Calculated mean nearest-neighbour distance, elastic constant C12, Young's modulus and elastic constant C11 of crystals of two elements

Below are 10 crystals of two elements with their mean nearest-neighbour distance, elastic constant C12, Young's modulus and elastic constant C11. All values are calculated, with RPBE+D3 in VASP 6.6.1.

```json
[
  {"crystal": "AlN", "structure": "wurtzite", "mean nearest-neighbour distance (Å)": 1.89, "C12 (GPa)": 132.08, "Young's modulus (GPa)": 302.74, "C11 (GPa)": 378},
  {"crystal": "InN", "structure": "zinc blende", "mean nearest-neighbour distance (Å)": 2.19, "C12 (GPa)": 98.28, "Young's modulus (GPa)": 122.66, "C11 (GPa)": 147},
  {"crystal": "AlP", "structure": "wurtzite", "mean nearest-neighbour distance (Å)": 2.37, "C12 (GPa)": 59.38, "Young's modulus (GPa)": 117.09, "C11 (GPa)": 153},
  {"crystal": "AlAs", "structure": "wurtzite", "mean nearest-neighbour distance (Å)": 2.47, "C12 (GPa)": 49.00, "Young's modulus (GPa)": 99.75, "C11 (GPa)": 128},
  {"crystal": "InP", "structure": "zinc blende", "mean nearest-neighbour distance (Å)": 2.57, "C12 (GPa)": 46.61, "Young's modulus (GPa)": 76.67, "C11 (GPa)": 84},
  {"crystal": "AlSb", "structure": "wurtzite", "mean nearest-neighbour distance (Å)": 2.68, "C12 (GPa)": 36.08, "Young's modulus (GPa)": 73.71, "C11 (GPa)": 95},
  {"crystal": "GaSb", "structure": "zinc blende", "mean nearest-neighbour distance (Å)": 2.68, "C12 (GPa)": 34.07, "Young's modulus (GPa)": 73.48, "C11 (GPa)": 75},
  {"crystal": "InAs", "structure": "zinc blende", "mean nearest-neighbour distance (Å)": 2.67, "C12 (GPa)": 39.13, "Young's modulus (GPa)": 59.90, "C11 (GPa)": 68},
  {"crystal": "GaBi", "structure": "zinc blende", "mean nearest-neighbour distance (Å)": 2.78, "C12 (GPa)": 29.82, "Young's modulus (GPa)": 51.48, "C11 (GPa)": 56},
  {"crystal": "InSb", "structure": "zinc blende", "mean nearest-neighbour distance (Å)": 2.86, "C12 (GPa)": 30.03, "Young's modulus (GPa)": 47.74, "C11 (GPa)": 54}
]
```

The Young's modulus of AlN, 302.74 GPa, is the highest in the table, and that of InSb, 47.74 GPa, is the lowest. I find that a higher elastic constant C11 usually goes with a higher Young's modulus here. I note AlP and InN as one departure from the rule. The elastic constant C11 of AlP (153 GPa) is higher than that of InN (147 GPa), and still its Young's modulus, 117.09 GPa, is lower than 122.66 GPa. The Young's modulus drops steadily as the changing element moves down its group (InN 122.66 GPa, InP 76.67 GPa, InAs 59.90 GPa, InSb 47.74 GPa).